## Mean nearest-neighbour distance and isotopically pure lattice thermal conductivity at 300 K of crystals of space group P-43m that contain selenium

This table holds calculated mean nearest-neighbour distance and isotopically pure lattice thermal conductivity at 300 K for 9 crystals of space group P-43m that contain selenium. The method was PBEsol, and the program was VASP.

\begin{tabular}{lrr}
\hline
crystal & mean nearest-neighbour distance (Å) & lattice thermal conductivity at 300 K, single isotopes (W/(m K)) \\
\hline
MgBe3Se4 & 2.29 & 32.17 \\
Be3CdSe4 & 2.31 & 15.44 \\
VCu3Se4 & 2.36 & 7.50 \\
Mg3BeSe4 & 2.38 & 17.01 \\
BeCd3Se4 & 2.40 & 5.70 \\
NbCu3Se4 & 2.43 & 6.19 \\
TaCu3Se4 & 2.43 & 6.07 \\
MgCd3Se4 & 2.60 & 5.59 \\
NaLi7Se4 & 2.60 & 4.51 \\
\hline
\end{tabular}

Isotopically pure lattice thermal conductivity at 300 K ranges from 4.51 W/(m K) for NaLi7Se4 to 32.17 W/(m K) for MgBe3Se4. Mean nearest-neighbour distance and isotopically pure lattice thermal conductivity at 300 K tend to move in opposite directions in this table.

NbCu3Se4 and BeCd3Se4 go against this tendency. The mean nearest-neighbour distance of NbCu3Se4 is 2.43 Å and that of BeCd3Se4 is 2.40 Å, but the isotopically pure lattice thermal conductivity at 300 K of NbCu3Se4, 6.19 W/(m K), is higher than that of BeCd3Se4, 5.70 W/(m K). The isotopically pure lattice thermal conductivity at 300 K falls at every step of VCu3Se4 7.50 W/(m K), NbCu3Se4 6.19 W/(m K), TaCu3Se4 6.07 W/(m K), where a single element is replaced by the next one down its group.